Listed below are 14 films with (11-20) faces with their band gap and mean nearest-neighbour distance, as calculated with PBE in VASP.

| crystal | crystal structure | film | band gap (eV) | mean nearest-neighbour distance (Å) |
|---|---|---|---|---|
| BaMg2P2(11-20) | P-3m1 | 11.0 Å | 1.20 | 2.703 |
| LiCoO2(11-20) | P6_3mc | 4.3 Å | 0.00 | 1.842 |
| TaNbN2(11-20) | P-6m2 | 6.0 Å | 0.00 | 2.070 |
| BaSi2(11-20) | CdI2 type | 8.2 Å | 0.00 | 2.761 |
| ZrHfN2(11-20) | P-6m2 | 7.9 Å | 0.00 | 2.169 |
| InN(11-20) | wurtzite | 9.0 Å | 0.39 | 2.140 |
| In2SbP(11-20) | R-3m | 6.0 Å | 0.00 | 2.754 |
| Pb3TeSeS(11-20) | P3m1 | 4.4 Å | 1.55 | 2.826 |
| AlCoAg(11-20) | P3m1 | 7.0 Å | 0.00 | 2.478 |
| Hf(11-20) | hcp | 4.8 Å | 0.00 | 2.975 |
| MgZrO3(11-20) | R3c | 8.0 Å | 3.64 | 2.008 |
| SiSnC2(11-20) | P3m1 | 8.4 Å | 0.30 | 1.956 |
| BaCaSi4(11-20) | – | 8 Å, Ba at the surface | 0.00 | 2.626 |
| SrZn2As2(11-20) | P-3m1 | 6.4 Å | 0.53 | 2.622 |

The mean nearest-neighbour distance ranged from 1.842 Å for LiCoO2(11-20) to 2.975 Å for Hf(11-20). Between the mean nearest-neighbour distance and the band gap, the table revealed no consistent tendency.